## Crystals that contain oxygen compared by minimum optical phonon frequency and effective electron mass

Here we collect calculated values of the minimum optical phonon frequency and effective electron mass for 14 crystals that contain oxygen. Every value comes from PBE calculations run in VASP.

```
crystal             min. optical phonon at Γ (cm⁻¹)  electron mass (mₑ)
TiTeO4 (Cmmm)                                  −328               0.429
Cu2PbO2 (I4_1/amd)                             −179               0.370
ScTaPb2O6 (Pmm2)                                −77               0.346
CsLuS2O8 (C2/m)                                 −53               0.546
LaCuTeO (P4/nmm)                                 23               0.466
ScBiSeO2 (I4mm)                                  24               0.329
Cs4SnO4 (C2/c)                                   28               0.377
Rb2Sn2O3 (R-3m)                                  30               0.330
LiAuO (I4/mmm)                                   56               0.553
Cd2Sn3O8 (C2/m)                                  85               0.208
LuSbO4 (P2_12_12)                                96               0.340
TaNO (P2_1/c)                                   125               0.843
Mg2Al3GaO8 (C2/m)                               158               0.333
Li2GeTeO6 (R3)                                  218               0.550
```

Across the table, the effective electron mass does not follow the minimum optical phonon frequency in any clear way. The phonon frequencies are listed below. Bear in mind that a negative value represents an imaginary frequency, so a structure with one is not stable in this form.